Net spin moment per atom, mean nearest-neighbour distance and band gap in films that contain oxygen, computed values

The table lists net spin moment per atom, mean nearest-neighbour distance and band gap for 18 films that contain oxygen, all calculated at the r2SCAN level with the unnamed plane-wave code.

```
crystal            crystal structure                     film  net moment per atom (μB)  mean nearest-neighbour distance (Å)  band gap (eV)
MgVO3(010)                      Cmcm                   20.3 Å                     0.200                                1.819           1.46
Ba2FeBiO6(110)                 Fm-3m                    5.8 Å                     0.300                                1.997           1.21
NiAsO4(110)                   I4_1md                   13.2 Å                     0.167                                1.802           0.15
MoO2(311)                   fluorite                    8.9 Å                     0.667                                1.997           0.83
Cr2Ag3AuO4(10-10)                  –  10 Å, Au at the surface                     0.538                                2.039           0.00
TiRuO4(010)                     Cmmm                    9.9 Å                     0.333                                1.910           0.00
Mn2As2O7(110)                   C2/m                   15.7 Å                     0.909                                1.760           1.37
VO2(110)                    P4_2/mnm                    9.6 Å                     0.333                                1.847           0.00
MgCuO3(0001)                     R-3                    9.1 Å                     0.200                                1.900           0.50
Mg4NiO5(100)                    C2/m                   12.8 Å                     0.200                                2.006           0.00
NbVO4(110)                    I4_1md                    7.0 Å                     0.333                                1.898           0.47
V2Mn2O7(010)                    C2/m                   12.8 Å                     0.909                                1.776           0.66
La2MgMnO6(11-20)                 R-3                    8.2 Å                     0.300                                1.977           1.82
CuWO4(001)                      P2/c                    7.5 Å                     0.167                                1.813           0.82
Sr2CrO4(001)                  I4/mmm                    6.3 Å                     0.286                                2.114           0.00
CaRuO3(100)                     Pnma                    8.3 Å                     0.400                                2.005           0.00
Ba2CuP2O8(001)                  C2/m                   13.2 Å                     0.077                                1.734           1.40
Sr2VO4(001)                   I4/mmm                   12.6 Å                     0.142                                2.112           0.00
```

The band gap and the net spin moment per atom do not follow each other in any clear way here. Compare MoO2(311) and CuWO4(001). Their band gaps almost match (0.83 eV, 0.82 eV), while their net spin moments per atom differ clearly (0.667 μB, 0.167 μB).